Each row of the table is one of 7 crystals of space group P4/nmm. The columns give mean nearest-neighbour distance, Poisson's ratio and bulk modulus, calculated with PET-OMAD-S and the program UPET.

| crystal | mean nearest-neighbour distance (Å) | Poisson's ratio | bulk modulus (GPa) |
|---|---|---|---|
| TaMo | 2.7407 | 0.36 | 216.2 |
| BaIn2 | 3.2333 | 0.30 | 27.3 |
| VRuN | 2.0082 | 0.28 | 296.6 |
| RbCdSb | 3.1766 | 0.26 | 20.4 |
| NaMgBi | 3.0530 | 0.26 | 24.1 |
| RbMgBi | 3.2419 | 0.24 | 17.9 |
| ZrSiS | 2.5861 | 0.23 | 130.6 |

There is a general trend between the mean nearest-neighbour distance and the bulk modulus. It is not strict, but a larger mean nearest-neighbour distance mostly means a lower bulk modulus. An exception to the trend: TaMo has a larger mean nearest-neighbour distance than ZrSiS (2.7407 Å against 2.5861 Å), but a higher bulk modulus (216.2 GPa against 130.6 GPa). Look at the column for the bulk modulus. Its largest entry, 296.6 GPa, is that of VRuN. Its smallest entry, 17.9 GPa, is that of RbMgBi.